## Table of mean nearest-neighbour distance and surface energy for films with (001) faces that contain silicon

This table contains calculated values of mean nearest-neighbour distance and surface energy for 14 films with (001) faces that contain silicon. The calculations used MACE-MPA-0 and were carried out in MACE 0.3.16.

| crystal | crystal structure | film | mean nearest-neighbour distance (Å) | surface energy (J/m²) |
|---|---|---|---|---|
| BaSi(001) | Cmcm | 10.4 Å | 2.8678 | 0.48 |
| CaSi(001) | Cmcm | 7.8 Å | 2.7243 | 0.83 |
| Ta2NbSi3Ge3(001) | C2 | 13.4 Å | 2.6356 | 1.58 |
| HfTa2Si6(001) | C222 | 13.3 Å | 2.5968 | 1.95 |
| WSi2(001) | I4/mmm | 7.8 Å | 2.5495 | 2.30 |
| NbSi2(001) | I4/mmm | 4.1 Å | 2.5236 | 1.83 |
| TiCr2Si6(001) | C222 | 19.0 Å | 2.4683 | 1.92 |
| TiSi2(001) | Cmcm | 9.0 Å | 2.4682 | 1.90 |
| RuSi(001) | P2_13 | 7.0 Å | 2.4493 | 2.06 |
| PtSi(001) | Pnma | 9.0 Å | 2.4331 | 1.38 |
| Co2SiGe(001) | P2_1 | 13.5 Å | 2.3018 | 1.73 |
| Al2SiO5(001) | Cmcm | 4.5 Å | 1.7440 | 1.74 |
| SiO2(001) | rutile | 8.0 Å | 1.7132 | 2.55 |
| MgSiO3(001) | C2/m | 16.7 Å | 1.7091 | 1.38 |

Of all entries, SiO2(001) has the highest surface energy, 2.55 J/m², and BaSi(001) the lowest, 0.48 J/m². The values of surface energy and mean nearest-neighbour distance in the table are not related in a clear way. A close match in surface energy between Co2SiGe(001) and Al2SiO5(001) (1.73 J/m², 1.74 J/m²) is accompanied by a clear difference in mean nearest-neighbour distance (2.3018 Å, 1.7440 Å).